**Change in volume per atom and distance to the site's neighbours of point defects in crystals that contain silicon**

The values in this table are calculated change in volume per atom and distance to the site's neighbours for 10 point defects in crystals that contain silicon, obtained with r2SCAN as implemented in the unnamed code.

| crystal | crystal structure | defect | change in volume (%) | mean distance to neighbours (Å) |
|---|---|---|---|---|
| MgCu2SiS4 | Pmn2_1 | Ge-doped, cell of 32 atoms | 0.9 | 2.237 |
| Zr5Si3 | P6_3/mcm | Nb-doped, cell of 32 atoms | −0.9 | 2.777 |
| PtSi | Pnma | Cd-doped, cell of 32 atoms | 1.4 | 2.756 |
| CoNiSi2 | Pmn2_1 | 6.25% Sb, −1.5% biaxial strain in the (100) plane | 2.4 | 2.527 |
| Ti2MoSi6 | C222 | W-doped, cell of 36 atoms | 0.0 | 2.655 |
| Si2N2O | Cmc2_1 | 25% Ru | 6.6 | 1.926 |
| Si4GeC3 | P-43m | B-doped, cell of 64 atoms | −1.1 | 1.871 |
| Cu2HgSiTe4 | I-42m | Ga-doped, cell of 40 atoms | −0.2 | 2.742 |
| SiC | R3m | 12.5% Ge | 8.5 | 2.406 |
| Si3N4 | Fd-3m | 12.5% C | 2.3 | 1.897 |

Here the distance to the site's neighbours shows no consistent relation to the change in volume per atom. Of all entries, Nb-doped Zr5Si3 has the largest distance to the site's neighbours (2.777 Å) and B-doped Si4GeC3 the smallest (1.871 Å).